Crystals that contain scandium: volume per atom and effective electron mass from calculation

This table reports the volume per atom and effective electron mass of 9 crystals that contain scandium, calculated with PBE using VASP 6.6.1.

```
crystal           volume per atom (Å³)  electron mass (mₑ)
Sc3GaB2N6 (Cm)                  11.601               1.554
Sc4In2BN7 (Imm2)                11.601               1.448
Sc2O3 (Ia-3)                    12.179               1.140
LuScO3 (P2/m)                   12.028               1.021
Sc2BeP2S (P-6m2)                21.410               0.625
Sc5GaN6 (Cm)                    13.271               0.534
Sc2BN3 (P6_3mc)                 12.011               0.366
Sc2AlIn3N6 (P1)                 14.548               0.303
RbScCdN2 (P-4m2)                21.840               0.253
```

- On average, crystals that contain boron (3 of them) show a volume per atom of 11.738 Å³, and the others one of 15.879 Å³.
- Moving to entries with a larger effective electron mass, one usually finds that the volume per atom is smaller.
- One deviation concerns Sc2O3 and Sc2BN3, where the effective electron mass is larger for Sc2O3 (1.140 mₑ, compared with 0.366 mₑ for Sc2BN3) but the volume per atom of Sc2O3 (12.179 Å³) is larger than that of Sc2BN3 (12.011 Å³).

As is usual for PBE, the volumes come out slightly larger than measured, and the densities correspondingly slightly lower.